# Table of computed net spin moments per atom for crystals of three elements

Calculations with LAK in VASP 6.6.1 provided the net spin moments per atom of the 14 crystals of three elements collected in the following table. Prior to these calculations, the structures were relaxed with PBE. The mean atomic mass requires no calculation of the crystal, since it is fixed by the chemical formula.

```
crystal   structure  net moment per atom (μB)  mean atomic mass (u)
CrNiAs        P-62m                     1.047                  61.9
HfV3O8         Cmmm                     0.250                  38.3
NdNi2Ge2     I4/mmm                     0.857                  81.4
BaCrSb2      I4/mmm                     0.000                 108.2
Al2Co2Cu     I4/mmm                     0.591                  47.1
MnFeNi6      P4/mmm                     1.395                  57.9
MnFe2O4      spinel                     0.714                  32.9
Mn2AlSb        P2_1                     1.394                  64.7
Mn5CdTe6       C2/m                     1.942                  96.1
EuCO3           R3m                     1.400                  42.4
Fe3Co2Ni     P4/mmm                     2.269                  57.3
CoCO3          R-3c                     0.000                  23.8
FeNi2Mo2       C2/m                     0.551                  73.0
MnFe2Ge     Heusler                     1.810                  59.8
```

No evident connection between the mean atomic mass and the net spin moment per atom can be discerned in these data. Taken as a group, the 5 crystals that contain manganese reach a mean net spin moment per atom of 1.451 μB. The mean for the rest of the table is 0.774 μB.